### Computed net spin moment per atom, density and degree of spin polarisation near the Fermi level across crystals of space group R-3c

The table lists the net spin moment per atom, density and degree of spin polarisation near the Fermi level of 7 crystals of space group R-3c, calculated with PBE in the unnamed code. PBE usually gives volumes slightly larger than measured, and so densities slightly too low.

| crystal | net moment per atom (μB) | density (g/cm³) | degree of spin polarisation (%) |
|---|---|---|---|
| LaNiO3 | 0.1 | 7.104 | 28.67 |
| CoF3 | 0.7 | 3.897 | 63.70 |
| LaCoO3 | 0.3 | 7.153 | 69.79 |
| ScMnO3 | 0.8 | 4.587 | 96.17 |
| Fe2O3 | 0.4 | 6.061 | 98.66 |
| ScFeO3 | 0.2 | 5.090 | 99.03 |
| VBO3 | 0.4 | 4.005 | 100.00 |

ScMnO3 has the largest net spin moment per atom, 0.8 μB, while LaNiO3 has the smallest, 0.1 μB. Crystals with a higher density mostly have a smaller net spin moment per atom. Compare LaCoO3 with LaNiO3: the density is 7.153 g/cm³ against 7.104 g/cm³, while the net spin moment per atom is 0.3 μB against 0.1 μB, so LaCoO3 has the larger net spin moment per atom despite the higher density.